Results for crystals of three elements: Poisson's ratio and volume per atom

The table lists the Poisson's ratio and volume per atom of 10 crystals of three elements, all calculated with rVV10 in Quantum ESPRESSO 7.5.

| crystal | structure | Poisson's ratio | volume per atom (Å³) |
|---|---|---|---|
| SrCaTe2 | P4/mmm | 0.24 | 35.42 |
| Sc2Ge2Te5 | P-3m1 | 0.26 | 29.78 |
| SrCaS2 | P4/mmm | 0.23 | 25.56 |
| MgCdS2 | P-4m2 | 0.36 | 24.43 |
| HfPtSi | half-Heusler | 0.33 | 19.40 |
| Li2CdGe | Heusler | 0.31 | 16.88 |
| Li2CdSi | Heusler | 0.33 | 16.25 |
| MgCdO2 | P4/mmm | 0.29 | 12.10 |
| TaMo3C4 | Pm-3m | 0.28 | 10.84 |
| Ti3TaC4 | Pm-3m | 0.21 | 10.63 |

The Poisson's ratio spans from 0.21 for Ti3TaC4 to 0.36 for MgCdS2. Sorting the crystals by volume per atom gives no recognizable pattern in the Poisson's ratio.